# A table of distance to the site's neighbours, change in volume per atom and maximum atomic spin moment for point defects in crystals that contain thorium

The distance to the site's neighbours, change in volume per atom and maximum atomic spin moment shown for these 6 point defects in crystals that contain thorium are calculated values, obtained with PBEsol in the unnamed code.

| crystal | crystal structure | defect | mean distance to neighbours (Å) | change in volume (%) | max. spin moment of an atom (μB) |
|---|---|---|---|---|---|
| Th2BrN2Cl | P2_1/m | S-doped, cell of 24 atoms | 3.4708 | -2.1 | 0.152 |
| ThMnSe3 | Cmcm | 8.33% P | 2.7364 | -3.8 | 3.845 |
| ThRu2 | I4_1/amd | Co-doped, +1% biaxial strain in the (001) plane, cell of 24 atoms | 2.6142 | -0.8 | 0.678 |
| ThCr4Al8 | I4/mmm | 25% Co | 2.5896 | -0.4 | 2.087 |
| ThCo2Si2 | I4/mmm | Ga-doped, cell of 25 atoms | 2.4171 | 0.6 | 0.435 |
| ThTi2O6 | C2/c | 25% In | 2.1403 | 3.4 | 0.183 |

The largest change in volume per atom in the table belongs to ThTi2O6 with 25% In, at 3.4 %, and the smallest change in volume per atom to ThMnSe3 with 8.33% P, at -3.8 %. In most rows, change in volume per atom and distance to the site's neighbours pull in opposite directions: a larger change in volume per atom usually comes with a smaller distance to the site's neighbours. The rule does not hold for every pair. S-doped Th2BrN2Cl has a larger change in volume per atom than ThMnSe3 with 8.33% P (-2.1 % against -3.8 %), yet a larger distance to the site's neighbours (3.4708 Å against 2.7364 Å).